Electron affinity and ionisation energy for a set of films that contain antimony

The electron affinity and ionisation energy given below were computed for 11 films that contain antimony at the LAK level, with VASP 6.6.1 used for all runs. The structures used were not relaxed with the present method but had been relaxed earlier with PBEsol.

| crystal | crystal structure | film | electron affinity (eV) | ionisation energy (eV) |
|---|---|---|---|---|
| AlGa2SbAs2(100) | Imm2 | 8.3 Å | 3.9 | 5.009 |
| AlGaSbAs(11-20) | P3m1 | 4.2 Å | 3.6 | 5.510 |
| BiSbTe2Se(010) | Cm | 4.2 Å | 3.4 | 4.929 |
| BiSb(11-20) | R3m | 4.4 Å | 4.2 | 4.309 |
| In3Sb2As(100) | I-4m2 | 6.8 Å | 4.4 | 4.756 |
| Al2SbP(11-20) | P3m1 | 12.3 Å | 3.7 | 4.955 |
| CsSbO2(001) | C2/c | 4.7 Å | 1.8 | 4.564 |
| Ge2Sb2Te5(100) | P-1 | 10.2 Å | 4.2 | 4.389 |
| Al3Sb2P(100) | Imm2 | 8.4 Å | 4.0 | 5.375 |
| Ga2InSb2P(100) | I-4m2 | 8.5 Å | 4.1 | 4.591 |
| Ga5Sb2As2P(11-20) | R3m | 6.2 Å | 4.6 | 5.080 |

The highest ionisation energy in the table is found for AlGaSbAs(11-20) (5.510 eV), and the lowest ionisation energy for BiSb(11-20) (4.309 eV). In this set of crystals, electron affinity and ionisation energy do not appear to be related in any clear way. The mean ionisation energy is 5.212 eV for the 4 crystals that contain aluminium and 4.660 eV for all others in the table.